The table below lists the lattice parameter a and lattice parameter b of 19 crystals of space group Immm that contain nitrogen. All values were calculated with PBE in Quantum ESPRESSO.

| crystal | a (Å) | b (Å) |
|---|---|---|
| YAl4N5 | 2.9726 | 4.4371 |
| Al2InN3 | 3.0201 | 4.3642 |
| Sc3Al2N5 | 3.0689 | 4.4250 |
| Sc2AlN3 | 3.0837 | 4.4592 |
| YGa4N5 | 3.0938 | 4.5615 |
| Hf3Ti4N7 | 3.1094 | 4.3891 |
| Ga2InN3 | 3.1114 | 4.4613 |
| Sc3Ga2N5 | 3.1258 | 4.4910 |
| Zr2Nb3CN4 | 3.1902 | 4.4798 |
| Sc2InN3 | 3.2481 | 4.5800 |
| Lu2Sc3N5 | 3.2549 | 4.6079 |
| Hf3C2N | 3.2677 | 4.6125 |
| YSc2N3 | 3.2803 | 4.6735 |
| YSc2In2N5 | 3.3014 | 4.7077 |
| Lu2InN3 | 3.3573 | 4.7413 |
| YIn4N5 | 3.3584 | 4.7921 |
| La3Si2N3O4 | 3.6416 | 3.7268 |
| La3Ti2N3O4 | 3.8894 | 4.0024 |
| La3Sn2N3O4 | 4.0819 | 4.1427 |

A clear link between lattice parameter a and lattice parameter b is not apparent in this set of crystals.